Calculated minimum optical phonon frequency and maximum zone-centre phonon frequency without LO shift for crystals that contain gallium

Here are minimum optical phonon frequency and maximum zone-centre phonon frequency without LO shift for 14 crystals that contain gallium. None of these are measured. They were calculated with SevenNet-l3i5 in SevenNet.

```
crystal             min. optical phonon at Γ (cm⁻¹)  max. phonon at Γ, no LO shift (cm⁻¹)
Sc2AlGaO6 (Cm)                               100.01                                761.67
AlGaTeO6 (P-42_1m)                           125.66                                757.06
La2ScGaO6 (P4/mmm)                          -117.30                                719.14
GdGaO3 (C2/m)                                -68.47                                668.04
YSc6GaN8 (Pm)                                 50.14                                664.99
Y2Sc5GaN8 (P4/mmm)                          -100.80                                634.71
YGaN2 (P-4m2)                                158.36                                573.59
NaGaSO (P3m1)                                -37.63                                421.18
Ga3As2P (Imm2)                                82.57                                330.84
TiNbGa2 (Pmmm)                                59.50                                263.53
GaNiAgPd (Cm)                                 54.45                                225.83
GaTlSb2 (P-4m2)                               30.71                                178.85
GaSnBr5 (Immm)                               -47.15                                162.87
ZrAlGa2 (Heusler)                            -52.60                                149.49
```

There is no clear link between maximum zone-centre phonon frequency without LO shift and minimum optical phonon frequency in these data.

Read the negative entries in this table as imaginary frequencies. An imaginary frequency means that the structure is not stable in this form.